Calculated volume per atom and transverse speed of sound of crystals of space group Pmn2_1

We computed the volume per atom and transverse speed of sound of 9 crystals of space group Pmn2_1 at the r2SCAN level in VASP, and the table gathers the values.

```
crystal  volume per atom (Å³)  transverse speed of sound (km/s)
GaBPN                   11.71                             5.449
RuAsP                   15.69                             4.278
AlGaPN                  15.25                             4.153
Ga2AsP                  21.43                             3.338
ScInN2                  15.07                             3.083
In2AsP                  27.07                             2.487
In2SbAs                 31.77                             2.115
Cd2TeSe                 31.96                             1.623
HgCdSe2                 29.32                             1.462
```

Crystals with a higher transverse speed of sound tend to have a smaller volume per atom, though not necessarily without exceptions. RuAsP and ScInN2 run against this pattern. RuAsP has the higher transverse speed of sound (4.278 km/s vs. 3.083 km/s), and still its volume per atom, 15.69 Å³, is larger than the 15.07 Å³ found for ScInN2. At the top end of the volume per atom values sits Cd2TeSe with 31.96 Å³. At the bottom end is GaBPN with 11.71 Å³.